Computed ionisation energy and mean nearest-neighbour distance of single layers that contain bromine

Listed below are 11 single layers that contain bromine. For each, the ionisation energy and mean nearest-neighbour distance were calculated with r2SCAN, using GPAW.

```
crystal  ionisation energy (eV)  mean nearest-neighbour distance (Å)
PbBr2                     7.264                               3.0552
InBr                      5.383                               2.9547
InBr3                     7.679                               2.6974
HgBr2                     7.352                               2.6643
ZnBr2                     7.400                               2.6221
TiBr2                     4.610                               2.6004
HgGeBr6                   7.178                               2.5420
CdGeBr6                   7.308                               2.5357
ZnGeBr6                   7.278                               2.5112
AuBr                      5.640                               2.4969
CrSBr                     6.592                               2.4344
```

Knowing the mean nearest-neighbour distance of a crystal here gives no clear hint about its ionisation energy.